Computed formation energy and shear modulus for a set of crystals that contain hafnium

We calculated the formation energy and shear modulus of 13 crystals that contain hafnium with SevenNet-0 in SevenNet. The results are collected in the table below.

| crystal | structure | formation energy (eV/atom) | shear modulus (GPa) |
|---|---|---|---|
| HfGeSn2O8 | Cm | −2.073 | 47.8 |
| ZrHfNb2O8 | P-4m2 | −2.859 | 40.9 |
| Hf6In5 | P6_3/mmc | −0.132 | 25.6 |
| ZrHf2CN2 | C2 | −1.546 | 113.7 |
| Na6Li2HfO6 | P1 | −1.883 | 33.9 |
| Hf3CoRu2B3 | Amm2 | −0.724 | 68.5 |
| HfSnPb2O6 | P4/m | −2.021 | 77.5 |
| SrHfO3 | cubic perovskite | −3.399 | 96.4 |
| HfTaRu2O8 | C2/m | −2.091 | 66.3 |
| Hf2Nb3N5 | I4/mmm | −1.339 | 101.8 |
| HfNbO4 | P-4m2 | −2.907 | 42.3 |
| Ba4Hf2TiNbO12 | I4/mmm | −3.192 | 85.9 |
| HfCoNiSi2 | C2 | −0.790 | 45.3 |

Knowing the shear modulus of a crystal in this table does not tell us much about its formation energy.